### Table of band gap and density for crystals that contain selenium

The table lists the band gap and density of 14 crystals that contain selenium. All values were calculated with PBEsol in GPAW 26.7.0.

```json
[
  {"crystal": "Sn6SeS5", "structure": "Amm2", "band gap (eV)": 0.0, "density (g/cm³)": 5.64},
  {"crystal": "SnSeS", "structure": "Imma", "band gap (eV)": 0.3, "density (g/cm³)": 5.15},
  {"crystal": "ZnBeSe2", "structure": "P-4m2", "band gap (eV)": 2.4, "density (g/cm³)": 4.93},
  {"crystal": "Hg6Te5Se", "structure": "Cm", "band gap (eV)": 0.0, "density (g/cm³)": 7.93},
  {"crystal": "Zn2Pb2Se3S", "structure": "Pm", "band gap (eV)": 0.7, "density (g/cm³)": 6.57},
  {"crystal": "Cu2PSe", "structure": "R-3m", "band gap (eV)": 0.0, "density (g/cm³)": 6.61},
  {"crystal": "MgSe", "structure": "NiAs type", "band gap (eV)": 2.4, "density (g/cm³)": 4.23},
  {"crystal": "NiMo6Se8", "structure": "R-3", "band gap (eV)": 0.0, "density (g/cm³)": 7.42},
  {"crystal": "Al4GeSb2Se", "structure": "I-42m", "band gap (eV)": 0.7, "density (g/cm³)": 3.95},
  {"crystal": "MgGeSeC", "structure": "R3m", "band gap (eV)": 0.0, "density (g/cm³)": 4.02},
  {"crystal": "Rb4B4Se5S7", "structure": "P1", "band gap (eV)": 1.8, "density (g/cm³)": 3.45},
  {"crystal": "AlInSe2", "structure": "I4/mcm", "band gap (eV)": 0.0, "density (g/cm³)": 5.24},
  {"crystal": "Hg3Te2Se", "structure": "I-4m2", "band gap (eV)": 0.0, "density (g/cm³)": 7.93},
  {"crystal": "CsNaSe", "structure": "P4/nmm", "band gap (eV)": 1.3, "density (g/cm³)": 3.52}
]
```

Crystals with a larger band gap tend to have a lower density. Zn2Pb2Se3S and MgGeSeC go against this. Although Zn2Pb2Se3S has the larger band gap of the two (0.7 eV and 0.0 eV), its density of 6.57 g/cm³ is higher than the 4.02 g/cm³ of MgGeSeC.